We consider 11 crystals that contain scandium. Their band gaps were calculated with CP2K at the LDA level and are listed below. The calculations use structures that had previously been relaxed with PBE. Unlike the other columns, the mean atomic mass is not calculated but taken from the formula.

| crystal | mean atomic mass (u) | band gap (eV) |
|---|---|---|
| Sc4AlInN6 (C2/m) | 33.81 | 0.821 |
| ScSb3Te2Se (R3m) | 106.34 | 0.000 |
| Sc2InN3 (P-3m1) | 41.13 | 0.923 |
| Sc2Pb (P6_3/mmc) | 99.04 | 0.000 |
| Sc2GaN3 (C2/c) | 33.61 | 0.899 |
| LaScAl2O6 (P4/mmm) | 33.38 | 1.840 |
| Sc4Ti3O12 (R-3) | 27.13 | 2.523 |
| YScN2 (C2/m) | 40.47 | 0.000 |
| ScCd2 (I4_1/amd) | 89.93 | 0.000 |
| ScCu2 (I4_1/amd) | 57.35 | 0.000 |
| ScGaN2 (P3m1) | 35.67 | 1.980 |

On the whole, the crystals with the larger band gap are those with the lower mean atomic mass. An exception is Sc2InN3. Its band gap of 0.923 eV exceeds the 0.821 eV of Sc4AlInN6, but its mean atomic mass, 41.13 u, is higher than that of Sc4AlInN6, 33.81 u. Likewise, ScGaN2 has a larger band gap than Sc2GaN3, 1.980 eV as opposed to 0.899 eV, but its mean atomic mass of 35.67 u is higher than that of Sc2GaN3, which is 33.61 u. Band gaps calculated with LDA are usually smaller than measured ones.